Band gaps for a set of crystals of four elements

The band gaps of 8 crystals of four elements were computed with revPBE in SIESTA. The table collects the results. All structures were first relaxed with LDA. The mean atomic mass follows directly from the formula and was not calculated.

| crystal | mean atomic mass (u) | band gap (eV) |
|---|---|---|
| Al2GaInO6 (P-3m1) | 33.5 | 2.975 |
| Ca2TiMnO6 (P4/mmm) | 27.9 | 0.000 |
| PdIrSiGe (Pm) | 99.8 | 0.000 |
| Ba3ZrHf2O9 (P4/mmm) | 66.9 | 3.379 |
| Al2GaInS6 (R3) | 43.1 | 1.982 |
| CoPd2RuSi8 (P2/m) | 49.8 | 0.000 |
| HfTiNi2O6 (R3) | 44.0 | 0.595 |
| CoPt2RuSi8 (P2/m) | 64.6 | 0.000 |

The mean atomic mass shows no clear trend with the band gap.